## Crystals that contain antimony: minimum direct gap and formation energy

Below you'll find minimum direct gap and formation energy of 16 crystals that contain antimony, as calculated with PBEsol in Quantum ESPRESSO 7.5. Mean atomic masses are taken from the formulas rather than calculated.

```
crystal              minimum direct gap (eV)  mean atomic mass (u)  formation energy (eV/atom)
Mg2SbBr (P-6m2)                         0.20                 62.57                       −0.69
MgSiSb2O8 (Amm2)                        1.19                 35.33                       −1.58
Li2TaSbO6 (R-3)                         3.43                 41.26                       −2.23
LiSbS2 (R-3m)                           0.89                 48.21                       −0.70
Li5SbO (F-43m)                          0.82                 24.64                       −0.92
AlPb2SbO6 (P4/mmm)                      0.99                 65.91                       −1.68
Al5GaSb6 (Pm)                           0.81                 77.93                       −0.12
LiSbTeO (R3m)                           1.45                 68.07                       −0.73
Al3GaSb3P (Cm)                          0.36                 68.37                       −0.18
AgSbSe2 (P3m1)                          0.46                 96.89                       −0.04
AlGa2Sb3 (P3m1)                         0.26                 88.62                       −0.12
Al3Ga2Sb4As (Imm2)                      0.48                 78.24                       −0.17
NaCaSb (P4/nmm)                         1.32                 61.61                       −0.68
CaZrNi2Sb2 (R3m)                        0.83                 82.03                       −0.76
CaTaSbO6 (F-43m)                        3.18                 48.75                       −2.36
Ba2InSbSe5 (Cmc2_1)                     1.18                100.68                       −1.18
```

For Mg2SbBr the minimum direct gap is 0.20 eV, the smallest in the set, whereas Li2TaSbO6 reaches 3.43 eV, the largest. There is a tendency for formation energy and minimum direct gap to move in opposite directions: where the formation energy is higher, the minimum direct gap is usually smaller. NaCaSb goes against this: its formation energy is higher than that of Li5SbO (−0.68 eV/atom against −0.92 eV/atom), yet its minimum direct gap is larger, 1.32 eV against 0.82 eV. One more exception concerns Al5GaSb6 and Mg2SbBr. The formation energy is −0.12 eV/atom for Al5GaSb6 and −0.69 eV/atom for Mg2SbBr, so the formation energy of Al5GaSb6 is higher. Even so, Al5GaSb6 ends up with a minimum direct gap of 0.81 eV, which is larger than the 0.20 eV of Mg2SbBr.